### Crystals with the fluorite structure: formation energy, density and mean nearest-neighbour distance

Each row is one of 12 crystals with the fluorite structure. The columns give the formation energy, density and mean nearest-neighbour distance. These were calculated in ABINIT with PBEsol.

```
crystal	formation energy (eV/atom)	density (g/cm³)	mean nearest-neighbour distance (Å)
PdSn2	-0.42	8.5	2.79
MoSi2	0.30	5.2	2.51
NiSi2	-0.45	4.9	2.33
SrH2	-0.55	3.1	2.51
HfO2	-3.56	11.0	2.17
TiO2	-2.90	4.9	2.07
TcO2	-1.23	7.8	2.08
CuSn2	-0.01	7.6	2.77
HfSi2	0.20	6.6	2.68
SnO2	-1.49	7.6	2.20
CaH2	-0.58	1.8	2.32
SiO2	-1.73	4.3	1.97
```

The mean nearest-neighbour distance ranges from 1.97 Å for SiO2 to 2.79 Å for PdSn2. The mean nearest-neighbour distance and the formation energy tend to rise together. A larger mean nearest-neighbour distance mostly goes with a higher formation energy. One exception is PdSn2. It has a larger mean nearest-neighbour distance than MoSi2 (2.79 Å against 2.51 Å), but a lower formation energy (-0.42 eV/atom against 0.30 eV/atom). HfO2 and SiO2 are another exception. HfO2 has the larger mean nearest-neighbour distance (2.17 Å against 1.97 Å), but its formation energy is lower: -3.56 eV/atom against -1.73 eV/atom.